# Maximum atomic spin moments across crystals of three elements

The numbers below are calculated, not measured. They give maximum atomic spin moments for 8 crystals of three elements, from LDA runs in VASP 6.6.1. The structures were relaxed with PBE before these calculations. The mean atomic mass only depends on the formula. It isn't one of the calculated values.

```
crystal    structure  mean atomic mass (u)  max. spin moment of an atom (μB)
Na2V3Cl8        R-3m                 37.11                               2.6
NiCu2Ru           Cm                 71.71                               0.0
Fe2NiRu       P4/mmm                 67.86                               2.4
Fe2Co2Ni        I4mm                 57.65                               2.4
Fe4Co3Ni       Im-3m                 57.36                               2.6
Fe6Co5Ni        Pmmm                 57.37                               2.7
Co3Cu3Sn2       R-3m                 75.61                               1.4
CoNi2Mo        F-43m                 68.07                               0.0
```

Mean atomic mass and maximum atomic spin moment tend to go opposite ways. Where the mean atomic mass is higher, the maximum atomic spin moment is usually smaller. The trend breaks for Fe6Co5Ni and Na2V3Cl8. Their mean atomic masses are 57.37 u and 37.11 u, their maximum atomic spin moments 2.7 μB and 2.6 μB. So Fe6Co5Ni has the higher mean atomic mass but a larger maximum atomic spin moment.